The following 9 point defects in crystals that contain tantalum were calculated with LDA in Quantum ESPRESSO, and the table reports their change in volume per atom and distance to the site's neighbours.

```
crystal      crystal structure                                         defect  change in volume (%)  mean distance to neighbours (Å)
Na2TaZnO4                P-6m2                                          25% N                −5.328                           2.0207
TaSe2                CdI2 type  25% P, −3% biaxial strain in the (0001) plane                −4.153                           2.4445
Li2ScTa                   Pmm2                                         25% Zn                −4.003                           2.8507
Ta3Sn                    Pm-3n                                         25% In                 0.071                           2.9270
Ti2TaNi6Pt3               Pmm2                                       16.7% Cu                 1.055                           2.6292
ScTaO4                      Pc                                        12.5% F                 1.927                           2.1411
Ta4NbC5                   R-3m                                         25% Hf                 2.047                           2.2639
Li7TaO6                     R3                                       14.3% Ni                 2.339                           2.0871
TaNb3N4                   Pmm2                                       16.7% Sb                 2.880                           2.3500
```

Within this table, knowing the change in volume per atom of a crystal gives little indication of its distance to the site's neighbours. The largest distance to the site's neighbours in the table belongs to Ta3Sn with 25% In (2.9270 Å), and the smallest to Na2TaZnO4 with 25% N (2.0207 Å).